We report the substitution energy, change in volume per atom and density of states near the Fermi level of 6 point defects in crystals that contain tin. All values were computed with PBE+D3(BJ) in VASP.

```
crystal    crystal structure                                                              defect  substitution energy (eV)  change in volume (%)  DOS within 0.4 eV of the Fermi level (states/eV per atom)
HfSn3Se8                P2/m                                           S-doped, cell of 24 atoms                      −0.2                −0.695                                                       0.14
Sn2TeSeS2               P3m1  Bi-doped, −2% biaxial strain in the (0001) plane, cell of 24 atoms                      −0.1                 2.693                                                       0.30
WSnSe4                 P-6m2                                          In-doped, cell of 24 atoms                      −0.2                −0.431                                                       0.27
PtSnSe4                P-3m1                                           P-doped, cell of 24 atoms                       0.5                −2.117                                                       0.25
SnO                   P4/nmm                                          Li-doped, cell of 32 atoms                      −1.0                −1.392                                                       0.09
TiSnSe4                P-3m1  Nb-doped, +1% biaxial strain in the (0001) plane, cell of 24 atoms                       1.0                 0.635                                                       0.33
```

- The change in volume per atom spans from −2.117 % for P-doped PtSnSe4 to 2.693 % for Bi-doped Sn2TeSeS2.
- We observe a positive trend between the density of states near the Fermi level and the change in volume per atom. Exceptions may occur.
- Compare P-doped PtSnSe4 with S-doped HfSn3Se8. The density of states near the Fermi level is higher for P-doped PtSnSe4 (0.25 states/eV per atom against 0.14 states/eV per atom). The change in volume per atom is smaller for P-doped PtSnSe4 (−2.117 % against −0.695 %).

Each defect is neutral. Its energy is computed for atoms exchanged with the pure elements.